Crystals of three elements: shear modulus, elastic constant C13 and density

Below are the shear modulus, elastic constant C13 and density of 9 crystals of three elements. All values were calculated with MACE-MPA-0 using MACE.

```json
[
  {"crystal": "Ta5NbN6", "structure": "P-62m", "shear modulus (GPa)": 90, "C13 (GPa)": 262.5, "density (g/cm³)": 13.4},
  {"crystal": "Zr3Mo2Si3", "structure": "P6_3/mcm", "shear modulus (GPa)": 80, "C13 (GPa)": 76.4, "density (g/cm³)": 6.7},
  {"crystal": "Fe3Pd4Pt", "structure": "P4/mmm", "shear modulus (GPa)": 74, "C13 (GPa)": 149.8, "density (g/cm³)": 11.3},
  {"crystal": "HfTa2O6", "structure": "I4/mmm", "shear modulus (GPa)": 63, "C13 (GPa)": 175.0, "density (g/cm³)": 11.1},
  {"crystal": "Zr5Mn5Si6", "structure": "P31m", "shear modulus (GPa)": 56, "C13 (GPa)": 70.6, "density (g/cm³)": 5.8},
  {"crystal": "HfWN2", "structure": "P-6", "shear modulus (GPa)": 50, "C13 (GPa)": 147.5, "density (g/cm³)": 14.1},
  {"crystal": "Cu6PtRh", "structure": "P-6m2", "shear modulus (GPa)": 48, "C13 (GPa)": 96.3, "density (g/cm³)": 11.0},
  {"crystal": "CdPdO2", "structure": "P4/mmm", "shear modulus (GPa)": 37, "C13 (GPa)": 74.9, "density (g/cm³)": 8.2},
  {"crystal": "Y2Te2Se", "structure": "P-6m2", "shear modulus (GPa)": 16, "C13 (GPa)": 6.5, "density (g/cm³)": 4.6}
]
```

Of all entries, Ta5NbN6 has the highest elastic constant C13, at 262.5 GPa, and Y2Te2Se the lowest, at 6.5 GPa. As a rule, a higher density goes with a higher elastic constant C13 in this table, though not in every case. One exception is HfWN2: its density is higher than that of HfTa2O6 (14.1 g/cm³ against 11.1 g/cm³), yet its elastic constant C13 is lower (147.5 GPa against 175.0 GPa).